The table lists bulk modulus, volume per atom and Young's modulus for 13 crystals of space group Imm2, calculated with PET-OMat-S in UPET 0.3.1.

| crystal | bulk modulus (GPa) | volume per atom (Å³) | Young's modulus (GPa) |
|---|---|---|---|
| HfWN2 | 300.98 | 11.10 | 427.8 |
| HfTi2CN2 | 251.05 | 10.62 | 400.9 |
| VNiPt | 222.09 | 13.10 | 248.6 |
| Si3C | 124.86 | 15.14 | 192.7 |
| Si3Ge7 | 65.25 | 22.68 | 116.4 |
| SiGe9 | 58.02 | 23.53 | 106.0 |
| Al3In2AsP4 | 69.70 | 23.37 | 97.8 |
| LiYAlSi2 | 65.94 | 19.19 | 78.0 |
| In3As2P | 50.99 | 28.55 | 70.3 |
| GaIn4As5 | 50.13 | 28.42 | 68.5 |
| NbVO4 | 104.00 | 19.00 | 63.2 |
| AlIn4B3Sb4As4 | 56.48 | 25.07 | 56.6 |
| SrEuSi2Ge2 | 50.96 | 23.45 | 56.5 |

Crystals with a higher bulk modulus tend to have a smaller volume per atom. An exception: AlIn4B3Sb4As4 has a higher bulk modulus than SrEuSi2Ge2 (56.48 GPa against 50.96 GPa), yet its volume per atom is larger (25.07 Å³ against 23.45 Å³). No crystal in the table exceeds In3As2P in volume per atom (28.55 Å³), and none falls below HfTi2CN2 (10.62 Å³).

Some of these crystals exist only on paper, and calculations of this kind do not show which of them can be made.